The table lists the maximum gap near the Fermi level, maximum shift of a host atom and outward shift of the neighbours of 8 point defects in crystals that contain oxygen, calculated with PBEsol+D3(BJ) in SIESTA.

| crystal | crystal structure | defect | max. gap near the Fermi level (eV) | max. shift of a host atom (Å) | mean outward shift of neighbours (Å) |
|---|---|---|---|---|---|
| Zn5CdO6 | R3 | O vacancy (site 3 of 4), cell of 23 atoms | 1.30 | 0.36 | -0.21 |
| Si3SnO8 | Cmmm | O vacancy (next to 3 Si), cell of 23 atoms | 2.17 | 0.10 | -0.02 |
| MgO | Pm-3n | O vacancy, cell of 23 atoms | 2.05 | 0.05 | -0.01 |
| MgZnO2 | R3m | Mg-on-Zn antisite, cell of 28 atoms | 1.98 | 0.02 | 0.00 |
| LiO | P6_3/mmc | Li vacancy (site 2 of 2), cell of 31 atoms | 1.96 | 0.09 | 0.00 |
| La2Sn2O7 | Fd-3m | O vacancy (next to 4 La), cell of 43 atoms | 2.39 | 0.05 | 0.01 |
| Li6PBrO5 | F-43m | O vacancy (6-fold site), cell of 51 atoms | 3.34 | 0.07 | 0.07 |
| Li2O | antifluorite | Li vacancy, cell of 47 atoms | 5.17 | 0.20 | 0.14 |

At the top of the range in maximum gap near the Fermi level stood the Li vacancy in Li2O with 5.17 eV, and at the bottom the O vacancy in Zn5CdO6 with 1.30 eV. On the whole, the maximum gap near the Fermi level rose with the outward shift of the neighbours, though not in every case.

One exception was the Li vacancy in LiO: its outward shift of the neighbours was larger than that of the O vacancy in Si3SnO8 (0.00 Å against -0.02 Å), yet its maximum gap near the Fermi level was smaller (1.96 eV against 2.17 eV). Averaged over the 3 crystals that contain lithium, the maximum gap near the Fermi level was 3.49 eV, compared with 1.98 eV for the others.